For 11 crystals that contain tin, density, mean nearest-neighbour distance and formation energy were calculated with AM05 using SIESTA and are tabulated below. The mean atomic mass is not calculated but follows from the formula.

```json
[
  {"crystal": "TiSnO4 (I-4m2)", "density (g/cm³)": 4.908, "mean atomic mass (u)": 38, "mean nearest-neighbour distance (Å)": 1.99, "formation energy (eV/atom)": -2.235},
  {"crystal": "Tl2GeSnCl6 (Pm)", "density (g/cm³)": 4.596, "mean atomic mass (u)": 81, "mean nearest-neighbour distance (Å)": 2.63, "formation energy (eV/atom)": -1.092},
  {"crystal": "NaSn3 (Cu3Au type)", "density (g/cm³)": 6.044, "mean atomic mass (u)": 95, "mean nearest-neighbour distance (Å)": 3.33, "formation energy (eV/atom)": -0.123},
  {"crystal": "CdSnO3 (R-3)", "density (g/cm³)": 7.007, "mean atomic mass (u)": 56, "mean nearest-neighbour distance (Å)": 2.11, "formation energy (eV/atom)": -1.394},
  {"crystal": "CuAgPdSn (Pmn2_1)", "density (g/cm³)": 10.294, "mean atomic mass (u)": 99, "mean nearest-neighbour distance (Å)": 2.75, "formation energy (eV/atom)": -0.170},
  {"crystal": "SiSn5Pb4 (R3m)", "density (g/cm³)": 6.596, "mean atomic mass (u)": 145, "mean nearest-neighbour distance (Å)": 2.84, "formation energy (eV/atom)": 0.201},
  {"crystal": "InSn (CsCl type)", "density (g/cm³)": 7.334, "mean atomic mass (u)": 117, "mean nearest-neighbour distance (Å)": 3.25, "formation energy (eV/atom)": 0.011},
  {"crystal": "VSn3O8 (Immm)", "density (g/cm³)": 6.224, "mean atomic mass (u)": 45, "mean nearest-neighbour distance (Å)": 1.99, "formation energy (eV/atom)": -1.802},
  {"crystal": "Li2Sn5 (P4/mbm)", "density (g/cm³)": 6.189, "mean atomic mass (u)": 87, "mean nearest-neighbour distance (Å)": 3.02, "formation energy (eV/atom)": -0.229},
  {"crystal": "SrSnN2 (P4/nmm)", "density (g/cm³)": 5.746, "mean atomic mass (u)": 59, "mean nearest-neighbour distance (Å)": 2.18, "formation energy (eV/atom)": -0.443},
  {"crystal": "SiGe2Sn3N8 (Pm)", "density (g/cm³)": 5.356, "mean atomic mass (u)": 46, "mean nearest-neighbour distance (Å)": 1.89, "formation energy (eV/atom)": -0.047}
]
```

At 3.33 Å, the mean nearest-neighbour distance of NaSn3 is the largest mean nearest-neighbour distance in the table. At 1.89 Å, that of SiGe2Sn3N8 is the smallest mean nearest-neighbour distance. A higher mean atomic mass tends to go with a larger mean nearest-neighbour distance, with some exceptions. Compared with NaSn3, SiSn5Pb4 has the higher mean atomic mass (145 u against 95 u), yet its mean nearest-neighbour distance of 2.84 Å is smaller than the 3.33 Å of NaSn3.